This table holds calculated lattice parameter a, band gap and density for 6 crystals of space group P-4m2 that contain selenium. The method is TM, the program VASP. The formula alone fixes the mean atomic mass, so it is not a result of the calculations.

```json
[
  {"crystal": "HgCdSe2", "a (Å)": 4.344, "band gap (eV)": 0.0, "mean atomic mass (u)": 117.74, "density (g/cm³)": 6.76},
  {"crystal": "Ga3AuAs2Se2", "a (Å)": 3.990, "band gap (eV)": 0.0, "mean atomic mass (u)": 89.24, "density (g/cm³)": 6.33},
  {"crystal": "Ga3CuAs2Se2", "a (Å)": 3.961, "band gap (eV)": 0.2, "mean atomic mass (u)": 72.56, "density (g/cm³)": 5.47},
  {"crystal": "MgHgSe2", "a (Å)": 4.290, "band gap (eV)": 0.6, "mean atomic mass (u)": 95.71, "density (g/cm³)": 5.77},
  {"crystal": "HgPbSe2", "a (Å)": 4.470, "band gap (eV)": 0.7, "mean atomic mass (u)": 141.43, "density (g/cm³)": 6.93},
  {"crystal": "Zn3CdSe4", "a (Å)": 4.044, "band gap (eV)": 1.2, "mean atomic mass (u)": 78.05, "density (g/cm³)": 5.43}
]
```

As a rule, where the lattice parameter a is larger, the mean atomic mass is higher too. Zn3CdSe4 and Ga3AuAs2Se2 run against this: Zn3CdSe4 has the larger lattice parameter a (4.044 Å against 3.990 Å), yet its mean atomic mass is lower (78.05 u against 89.24 u).